# Calculated densities of states near the Fermi level of crystals that contain manganese

The following values of densities of states near the Fermi level were calculated for 6 crystals that contain manganese with LDA, using CP2K. All structures were relaxed with rev-vdW-DF2 before these calculations. The column of mean atomic mass follows from composition alone.

| crystal | DOS within 0.2 eV of the Fermi level (states/eV per atom) | mean atomic mass (u) |
|---|---|---|
| Mn2BiP2 (P6_3/mmc) | 0.716 | 76.16 |
| Mn2SbP2 (P6_3/mmc) | 0.569 | 58.72 |
| Mn2AsP2 (P6_3/mmc) | 0.729 | 49.35 |
| VMnBr2N2 (P-6m2) | 0.469 | 48.95 |
| MnZnO2 (P4mm) | 0.225 | 38.08 |
| MnCrP2S6 (C2) | 0.265 | 36.12 |

In most cases, a higher density of states near the Fermi level goes with a higher mean atomic mass. The tendency does not hold for Mn2AsP2 and Mn2BiP2. Although Mn2AsP2 has the higher density of states near the Fermi level, 0.729 states/eV per atom compared with 0.716 states/eV per atom, its mean atomic mass of 49.35 u is lower than the 76.16 u of Mn2BiP2. Mn2BiP2 and Mn2AsP2 have nearly the same density of states near the Fermi level (0.716 states/eV per atom and 0.729 states/eV per atom), but their mean atomic mass differs clearly: 76.16 u against 49.35 u.